# Computed density and mean nearest-neighbour distance of crystals of space group Cm that contain germanium

Calculations with PBEsol in GPAW gave the density and mean nearest-neighbour distance of 13 crystals of space group Cm that contain germanium, which are listed in the table. No calculation was needed for the mean atomic mass, which followed from the formula.

```
crystal        density (g/cm³)  mean atomic mass (u)  mean nearest-neighbour distance (Å)
GeSnSb4Te8                6.31                 121.4                               2.8740
W2GeSn3                  12.17                 132.7                               2.7780
Ge2BiSbTe2Se3             6.40                 107.6                               2.7105
Ga7Ge5                    6.45                  70.9                               2.6392
Ta5Nb5Ge6                11.44                 112.8                               2.6207
Ge2TeS                    5.60                  76.2                               2.5986
VMo2Si5Ge                 6.30                  50.7                               2.5648
Ge13Sn3                   5.41                  81.3                               2.4907
Ge7Sn                     5.36                  78.4                               2.4831
Si5Ge3Sn4                 4.33                  69.4                               2.4738
Si3Ge2Sn                  4.16                  58.0                               2.4202
SiGe8SnC2                 5.33                  62.7                               2.2081
Sc2SiGeO7                 3.82                  27.5                               1.7627
```

The mean nearest-neighbour distance was largest for GeSnSb4Te8 and smallest for Sc2SiGeO7, with values of 2.8740 Å and 1.7627 Å. A larger mean nearest-neighbour distance tended to go with a higher density in this table. An example that did not follow was GeSnSb4Te8 against Ta5Nb5Ge6. The mean nearest-neighbour distance was 2.8740 Å for GeSnSb4Te8 and 2.6207 Å for Ta5Nb5Ge6, yet the density of GeSnSb4Te8 (6.31 g/cm³) was lower than that of Ta5Nb5Ge6 (11.44 g/cm³). A close match in mean nearest-neighbour distance (2.6392 Å for Ga7Ge5, 2.6207 Å for Ta5Nb5Ge6) did not carry over to the density, which was 6.45 g/cm³ and 11.44 g/cm³ respectively.

Some of the crystals listed here exist only on paper. The calculations did not establish whether each of them can be made.